**A table of effective electron mass, volume per atom, effective hole mass and maximum zone-centre phonon frequency without LO shift for crystals that contain gallium**

We calculated the effective electron mass, volume per atom, effective hole mass and maximum zone-centre phonon frequency without LO shift of 12 crystals that contain gallium using PBEsol as implemented in VASP. The table below collects the values.

```
crystal	structure	electron mass (mₑ)	volume per atom (Å³)	hole mass (mₑ)	max. phonon at Γ, no LO shift (cm⁻¹)
GaSiO3	P-31m	0.39	11.5	0.58	795.9
Ga3AlN4	R3m	0.19	11.1	0.46	763.6
GaAlN2	P-6m2	0.22	10.5	0.45	671.5
ScGaN2	Pmc2_1	0.31	12.7	3.76	660.3
GaAlP2	P3m1	0.28	20.3	0.32	436.3
AlGaAu2S4	I-4	0.08	20.5	0.20	420.6
Ga3AlAs4	R3m	0.04	22.7	0.10	366.7
Ga2In3P5	R3m	0.07	23.2	0.16	363.6
Ga2InAsP2	Cm	0.06	22.6	0.14	363.6
Ga3As2P	Imm2	0.05	21.8	0.12	353.8
GaInS3	R3c	0.07	19.9	0.61	344.8
GaAlSb2	Pmc2_1	0.13	28.9	0.12	318.1
```

No crystal in the table exceeded the maximum zone-centre phonon frequency without LO shift of GaSiO3, which came to 795.9 cm⁻¹, and none fell below the 318.1 cm⁻¹ of GaAlSb2. Crystals with a larger volume per atom mostly had a lower maximum zone-centre phonon frequency without LO shift. The tendency did not hold for Ga3AlAs4 and GaInS3. Although Ga3AlAs4 had the larger volume per atom, 22.7 Å³ against 19.9 Å³, its maximum zone-centre phonon frequency without LO shift was higher (366.7 cm⁻¹ against 344.8 cm⁻¹).